The table covers 11 crystals that contain carbon. Its columns give the effective hole mass and bulk modulus, as calculated with r2SCAN in the unnamed code.

| crystal | structure | hole mass (mₑ) | bulk modulus (GPa) |
|---|---|---|---|
| TiSi2C3 | I-4m2 | 0.70 | 202.69 |
| GeC | zinc blende | 0.33 | 189.52 |
| HfSiC2 | P6_3mc | 0.47 | 172.66 |
| SiSn5C6 | P31m | 0.35 | 150.40 |
| SiPbC2 | P3m1 | 0.32 | 147.30 |
| Si2GePb3C6 | P31m | 0.27 | 141.54 |
| Sn3CO8 | C2 | 3.00 | 127.69 |
| ThIn4C4 | I4/m | 0.26 | 126.23 |
| Si2SnC | P31m | 0.27 | 111.99 |
| Si13C | R3 | 0.29 | 106.49 |
| Ge2CO6 | C2 | 3.48 | 81.33 |

The smallest effective hole mass is found for ThIn4C4, with 0.26 mₑ. The largest is found for Ge2CO6, with 3.48 mₑ. Knowing the bulk modulus of a crystal in this table says little about its effective hole mass.